# Results for crystals that contain phosphorus: volume per atom and density

Calculations with BLYP+D4 in VASP yield the volume per atom and density for 7 crystals that contain phosphorus. These values make up the table. The formula alone fixes the mean atomic mass listed in the table.

| crystal | volume per atom (Å³) | density (g/cm³) | mean atomic mass (u) |
|---|---|---|---|
| InP (zinc blende) | 26.1 | 4.6 | 72.9 |
| InP (rock salt) | 21.1 | 5.7 | 72.9 |
| NbP (I4_1md) | 16.1 | 6.4 | 61.9 |
| GaP (zinc blende) | 20.2 | 4.1 | 50.3 |
| GaP (wurtzite) | 20.2 | 4.1 | 50.3 |
| BP (zinc blende) | 11.4 | 3.0 | 20.9 |
| BPO4 (I-4) | 10.5 | 2.8 | 17.6 |

As a rule, a higher mean atomic mass goes with a higher density, though the rule need not hold for every pair. InP (zinc blende) and NbP form an exception. The mean atomic mass of InP (zinc blende) (72.9 u) is higher than that of NbP (61.9 u). Even so, the density of InP (zinc blende) (4.6 g/cm³) is lower than that of NbP (6.4 g/cm³). The lower density of InP (zinc blende) compared with NbP comes from the room its atoms occupy. Its volume per atom is 26.1 Å³, against 16.1 Å³ for NbP. This outweighs the heavier atoms of InP (zinc blende). The density is highest for NbP (6.4 g/cm³). It is lowest for BPO4 (2.8 g/cm³).